### Calculated density and volume per atom of crystals of space group P2_1/c that contain oxygen

Below we give the density and volume per atom for 12 crystals of space group P2_1/c that contain oxygen, as calculated with SevenNet-l3i5 in SevenNet 0.13.0.

```
crystal    density (g/cm³)  volume per atom (Å³)
SiGeO4                5.18                 8.797
TaNO                 10.70                10.911
TiIrO4                7.70                10.925
HfGeO4                7.81                11.168
TiTaO4                7.00                11.572
HfO2                  9.97                11.690
Li2SO4                2.11                12.332
Gd2LuScO6             7.84                13.347
Na2ZnO2               3.48                13.668
RbCOF3                2.82                16.702
Bi2O3                 9.04                17.126
BaSnO2                5.80                20.606
```

The density and the volume per atom show no clear relation in this table. The density follows from the mean atomic mass over the volume per atom. For masses in u and volumes in Å³, the factor 1.6605 converts this ratio to g/cm³. Of all entries, TaNO shows the highest density, at 10.70 g/cm³, while Li2SO4 shows the lowest density, at 2.11 g/cm³.